Crystals of space group Pnnm, Poisson's ratio, lattice parameter c, lattice parameter b and effective electron mass

Here are calculated Poisson's ratio, lattice parameter c, lattice parameter b and effective electron mass for 6 crystals of space group Pnnm. The calculations were done with PBEsol in Quantum ESPRESSO.

\begin{tabular}{lrrrr}
\hline
crystal & Poisson's ratio & c (Å) & b (Å) & electron mass (mₑ) \\
\hline
FeS2 & 0.1825 & 3.344 & 5.3328 & 1.47 \\
FeP2 & 0.1752 & 2.685 & 5.5808 & 1.17 \\
RuP2 & 0.2131 & 2.861 & 5.8670 & 0.66 \\
OsP2 & 0.2091 & 2.910 & 5.8877 & 0.75 \\
RuAs2 & 0.2244 & 2.970 & 6.1764 & 0.71 \\
CaCl2 & 0.2619 & 4.130 & 6.3824 & 0.89 \\
\hline
\end{tabular}

Of all entries, CaCl2 has the highest Poisson's ratio, at 0.2619, and FeP2 has the lowest, at 0.1752. I see a general tendency for a larger lattice parameter b to go with a higher Poisson's ratio. One case against the trend: for FeP2 the lattice parameter b is 5.5808 Å and the Poisson's ratio is 0.1752, for FeS2 the lattice parameter b is 5.3328 Å and the Poisson's ratio is 0.1825. The larger lattice parameter b here comes with the lower Poisson's ratio.